Density and mean nearest-neighbour distance of crystals of space group Pm that contain tin

Using VASP and LDA, the density and mean nearest-neighbour distance were calculated for 11 crystals of space group Pm that contain tin. The results are tabulated below. The mean atomic mass given in the table is derived from the composition alone.

| crystal | density (g/cm³) | mean atomic mass (u) | mean nearest-neighbour distance (Å) |
|---|---|---|---|
| Mn3Re3Sn2 | 14.1 | 120.11 | 2.512 |
| Pd4Ge2SnPb | 10.7 | 112.11 | 2.555 |
| Cu3Ag2PdSn2 | 10.3 | 93.78 | 2.689 |
| HfSnSe2S2 | 6.3 | 86.54 | 2.567 |
| SiSnTe2S2 | 5.4 | 77.69 | 2.499 |
| Sn2SeS3 | 5.1 | 68.76 | 2.588 |
| HfSnO4 | 9.2 | 60.20 | 2.029 |
| Hf2GeSnO8 | 8.7 | 56.36 | 1.945 |
| Si5GeSn2 | 4.0 | 56.31 | 2.414 |
| SnH5CI2BrN2 | 3.7 | 41.46 | 1.616 |
| Si7Sn | 3.1 | 39.41 | 2.365 |

The mean atomic masses and mean nearest-neighbour distances broadly follow each other: where the mean atomic mass is higher, the mean nearest-neighbour distance is mostly larger too. The trend does not hold for Mn3Re3Sn2 and Sn2SeS3. Although the mean atomic mass of Mn3Re3Sn2 is higher (120.11 u compared with 68.76 u), its mean nearest-neighbour distance of 2.512 Å is smaller than the 2.588 Å of Sn2SeS3. Another exception concerns HfSnO4 and Si5GeSn2. Although the mean atomic mass of HfSnO4 (60.20 u) is higher than that of Si5GeSn2 (56.31 u), the mean nearest-neighbour distance of HfSnO4 (2.029 Å) is smaller than that of Si5GeSn2 (2.414 Å). With mean atomic masses of 56.36 u and 56.31 u, Hf2GeSnO8 and Si5GeSn2 are nearly alike in this respect, but their mean nearest-neighbour distances, 1.945 Å and 2.414 Å, are clearly apart. Of all entries, Cu3Ag2PdSn2 shows the largest mean nearest-neighbour distance (2.689 Å). At the other end stands SnH5CI2BrN2, with 1.616 Å.

Calculations of this type leave open whether all of these crystals can be made, and a number of them exist only on paper.